For 18 chlorine-doped crystals I computed the substitution energy, distance to the site's neighbours and change in volume per atom using SevenNet-0+D3(BJ) as implemented in SevenNet. The values are collected below.

```
crystal,crystal structure,defect,substitution energy (eV),mean distance to neighbours (Å),change in volume (%)
BiSe,P-3m1,"Cl-doped, cell of 36 atoms",-0.6,2.9910,0.639
Sr3PbO,Pm-3m,"Cl-doped, cell of 35 atoms",2.2,2.8380,3.365
Cd8Se3S5,P3m1,"Cl-doped, cell of 48 atoms",-0.4,2.7844,0.577
La2O3,P-3m1,"Cl-doped, cell of 30 atoms",3.2,2.7237,3.680
Gd2O3,Ia-3,"Cl-doped, cell of 40 atoms",2.8,2.6767,2.479
ZrHf3Te3Se5,Pm,"Cl-doped, cell of 24 atoms",-0.6,2.6761,0.029
HfS2,CdI2 type,"Cl-doped, cell of 27 atoms",-0.7,2.6362,-0.460
ZrHf2Se3S3,P3m1,"Cl-doped, cell of 36 atoms",-0.4,2.6292,0.077
Zn2SeS,P3m1,"Cl-doped, cell of 32 atoms",-0.2,2.5466,-0.140
WSeS,P3m1,"Cl-doped, cell of 36 atoms",-0.1,2.5356,-0.237
W3MoSe3S5,P3m1,"Cl-doped, cell of 36 atoms",0.0,2.5203,-0.071
HgO,Pnma,"Cl-doped, cell of 32 atoms",0.4,2.4464,5.713
Ba2LaRuO6,R-3,"Cl-doped, cell of 30 atoms",0.9,2.4018,3.114
SiGeO4,Cmmm,"Cl-doped, cell of 24 atoms",4.9,2.3508,13.711
LiNbO2,P6_3/mmc,"Cl-doped, cell of 32 atoms",3.0,2.3215,1.589
MgZnO2,P-6m2,"Cl-doped, cell of 32 atoms",3.6,2.3113,4.448
Al2O3,R-3c,"Cl-doped, cell of 40 atoms",5.7,2.1709,3.395
BaGeP2O8,C2/m,"Cl-doped, cell of 36 atoms",2.6,2.0751,2.058
```

Crystals with a higher substitution energy mostly have a larger change in volume per atom as well, though not without exceptions. An exception I find is Cl-doped LiNbO2, whose substitution energy (3.0 eV) is higher than that of Cl-doped HgO (0.4 eV) while its change in volume per atom (1.589 %) is smaller than that of Cl-doped HgO (5.713 %). For the 10 entries that contain oxygen, the mean change in volume per atom comes to 4.355 %, compared with 0.052 % for all others.

All defects here are neutral. Their energies refer to exchanging atoms with the pure elements.